For 10 crystals that contain gallium, I calculated the band gaps with LDA in Quantum ESPRESSO, and the results are in the table below. The crystal structures were relaxed with HSE06 before these calculations. Unlike the other columns, the mean atomic mass is simply worked out from the formula.

```
crystal           band gap (eV)  mean atomic mass (u)
Sc2GaN3 (C2/c)             0.84                 33.61
Ga2SiS (I-42d)             1.15                 49.90
GaInCu2S4 (I-4)            0.31                 54.98
AlGaAg2S4 (P3m1)           0.86                 55.09
Ga4SiGeS2 (I-4)            0.81                 55.47
AgGaS2 (P3m1)              0.66                 60.43
Ga2GeS (I-42d)             0.46                 61.03
AlGaCu2Se4 (I-4)           0.40                 67.46
GaCuSe2 (I-42d)            0.00                 72.80
GaCuTe2 (I-42d)            0.18                 97.12
```

The largest band gap belongs to Ga2SiS (1.15 eV), while GaCuSe2 has the smallest (0.00 eV). Crystals with a higher mean atomic mass mostly have a smaller band gap, though not in every case. AgGaS2 doesn't follow this. Its mean atomic mass is higher than that of GaInCu2S4 (60.43 u against 54.98 u), yet its band gap, 0.66 eV, is larger than the 0.31 eV of GaInCu2S4. GaInCu2S4 and AlGaAg2S4 have nearly the same mean atomic mass (54.98 u and 55.09 u), but clearly different values of the band gap: 0.31 eV against 0.86 eV. The 4 crystals that contain copper have a mean band gap of 0.22 eV, and the others one of 0.80 eV.

The band gaps here come from LDA, which usually gives smaller values than measurements do. Keep in mind that some of these crystals exist only on paper, and the calculations say nothing about whether each one can be made.